**Table of densities of states near the Fermi level, crystals that contain nitrogen**

The table lists the densities of states near the Fermi level of 8 crystals that contain nitrogen, calculated with PBEsol in SIESTA 5.4.2. The crystal structures were relaxed beforehand with PBE. The mean atomic mass is not a calculated result. It follows from the formula.

```json
[
  {"crystal": "W2MoN3", "structure": "Immm", "mean atomic mass (u)": 84.3, "DOS within 0.2 eV of the Fermi level (states/eV per atom)": 0.61},
  {"crystal": "Zr4Mo2NO", "structure": "P-3m1", "mean atomic mass (u)": 73.4, "DOS within 0.2 eV of the Fermi level (states/eV per atom)": 0.87},
  {"crystal": "Zr4Mo2BN", "structure": "P-3m1", "mean atomic mass (u)": 72.7, "DOS within 0.2 eV of the Fermi level (states/eV per atom)": 0.87},
  {"crystal": "Zr3AlN", "structure": "Cmcm", "mean atomic mass (u)": 62.9, "DOS within 0.2 eV of the Fermi level (states/eV per atom)": 0.60},
  {"crystal": "HfTi3TaN5", "structure": "R3m", "mean atomic mass (u)": 57.3, "DOS within 0.2 eV of the Fermi level (states/eV per atom)": 0.39},
  {"crystal": "Nb3Mo2N5", "structure": "R-3m", "mean atomic mass (u)": 54.1, "DOS within 0.2 eV of the Fermi level (states/eV per atom)": 0.61},
  {"crystal": "ZrN", "structure": "NiAs type", "mean atomic mass (u)": 52.6, "DOS within 0.2 eV of the Fermi level (states/eV per atom)": 0.27},
  {"crystal": "Ti2NbN3", "structure": "I4/mmm", "mean atomic mass (u)": 38.4, "DOS within 0.2 eV of the Fermi level (states/eV per atom)": 0.43}
]
```

For W2MoN3 and Zr3AlN the density of states near the Fermi level agrees closely (0.61 states/eV per atom, 0.60 states/eV per atom), while the mean atomic mass differs clearly (84.3 u, 62.9 u). A higher density of states near the Fermi level mostly goes with a higher mean atomic mass in this table. Compare Zr4Mo2BN and W2MoN3: density of states near the Fermi level 0.87 states/eV per atom against 0.61 states/eV per atom, mean atomic mass 72.7 u against 84.3 u. Despite the higher density of states near the Fermi level, Zr4Mo2BN has the lower mean atomic mass. Mean density of states near the Fermi level: 0.74 states/eV per atom for the 4 crystals that contain molybdenum, 0.42 states/eV per atom for the rest. Calculations of this kind say nothing about synthesis. Some of the crystals listed exist only on paper.